## Table: maximum shift of a host atom and defect formation energy of point defects in crystals that contain iridium

Runs in UPET with PET-OMat-S gave the maximum shift of a host atom and defect formation energy of the 8 point defects in crystals that contain iridium listed in the table.

```
crystal,crystal structure,defect,max. shift of a host atom (Å),defect formation energy (eV)
Ir,fcc,"Ir interstitial, cell of 28 atoms",0.375,10.548
V3Ir,Pm-3n,"V vacancy, cell of 31 atoms",0.111,3.084
TiIr2RuO8,Pmmm,"Ir vacancy (site 1 of 2), cell of 23 atoms",0.197,2.877
PtIrSi2,P2_1/m,"Si-on-Ir antisite, cell of 32 atoms",0.210,2.824
IrSi2,fluorite,"Ir interstitial, cell of 49 atoms",0.109,1.712
Cu7Ir,P4/mmm,"Cu vacancy (site 2 of 4), cell of 31 atoms",0.027,1.099
Pt7Ir,Cmmm,"Ir vacancy, cell of 31 atoms",0.060,0.644
In2Ir,antifluorite,"Ir interstitial, cell of 25 atoms",0.085,0.215
```

In most cases, a crystal with a larger maximum shift of a host atom also showed a higher defect formation energy. Against this tendency, the defect formation energy of the Si-on-Ir antisite in PtIrSi2 (2.824 eV) was lower than that of the V vacancy in V3Ir (3.084 eV), even though the Si-on-Ir antisite in PtIrSi2 had the larger maximum shift of a host atom (0.210 Å against 0.111 Å). The largest maximum shift of a host atom in the table was found for the Ir interstitial in Ir, at 0.375 Å. The smallest maximum shift of a host atom was that of the Cu vacancy in Cu7Ir, at 0.027 Å.